Computed values of minimum direct gaps, crystals that contain oxygen

Listed below are the minimum direct gaps of 10 crystals that contain oxygen, as calculated with HSE06@PBE in GPAW 26.7.0. All calculations start from structures relaxed beforehand with r2SCAN+D3(BJ). The column with the mean atomic mass needs no calculation, since the formula alone determines it.

| crystal | structure | mean atomic mass (u) | minimum direct gap (eV) |
|---|---|---|---|
| Hg4TeSO8 | P2 | 77.9 | 2.59 |
| MgSn5O6 | Cm | 59.5 | 1.88 |
| As2O3 | Fdd2 | 39.6 | 4.58 |
| SnO | Pmn2_1 | 67.4 | 2.73 |
| MgSnO2 | Imma | 43.8 | 2.61 |
| Ag2Bi2SO3 | Imm2 | 89.2 | 0.96 |
| H2SeO4 | P2_12_12_1 | 20.7 | 5.73 |
| MgSnO2 | P4mm | 43.8 | 2.94 |
| CaH2O2 | P-3m1 | 14.8 | 6.12 |
| ZnH2O2 | P-3m1 | 19.9 | 4.92 |

The minimum direct gap and the mean atomic mass tend to move in opposite directions: where the minimum direct gap is larger, the mean atomic mass is usually lower. Hg4TeSO8 and MgSn5O6 go against this tendency. With a minimum direct gap of 2.59 eV, Hg4TeSO8 is above MgSn5O6 (1.88 eV), while the mean atomic mass of Hg4TeSO8, 77.9 u, is higher than that of MgSn5O6, 59.5 u. Averaged over the 3 crystals that contain hydrogen, the minimum direct gap is 5.59 eV. For the remaining crystals the mean is 2.61 eV. Compare Hg4TeSO8 and MgSnO2 (Imma): with a minimum direct gap of 2.59 eV and 2.61 eV, they are very close, yet the mean atomic mass is 77.9 u for one and 43.8 u for the other.